**Computed density, mean nearest-neighbour distance and lattice parameter b for a set of crystals of space group C2/m that contain nitrogen**

Table 1 gives calculated values of density, mean nearest-neighbour distance and lattice parameter b for 8 crystals of space group C2/m that contain nitrogen. The calculations used rSCAN and were run in VASP.

```
crystal,density (g/cm³),mean nearest-neighbour distance (Å),b (Å)
Hf5N5O2,12.019,2.16,3.048
TiNbN2,6.843,2.14,3.061
Nb3CN2,7.928,2.20,3.155
Ti7NbN8,5.814,2.10,4.260
Hf7NbN8,13.277,2.22,4.499
Zr7NbN8,7.387,2.26,4.563
YSc6InN8,5.068,2.24,4.589
LaSc6InN8,5.257,2.22,4.682
```

Where the lattice parameter b is larger, the mean nearest-neighbour distance is usually larger as well. One exception concerns Ti7NbN8 and Hf5N5O2. Of the two, Ti7NbN8 has the larger lattice parameter b, at 4.260 Å compared with 3.048 Å. Its mean nearest-neighbour distance of 2.10 Å is nevertheless smaller than the 2.16 Å found for Hf5N5O2. A further exception is LaSc6InN8, which has a larger lattice parameter b than Zr7NbN8 (4.682 Å against 4.563 Å). Its mean nearest-neighbour distance, however, is smaller, at 2.22 Å against 2.26 Å. Consider the series Ti7NbN8 2.10 Å, Zr7NbN8 2.26 Å, Hf7NbN8 2.22 Å, in which one element descends a group of the periodic table. The mean nearest-neighbour distance follows no single direction from member to member.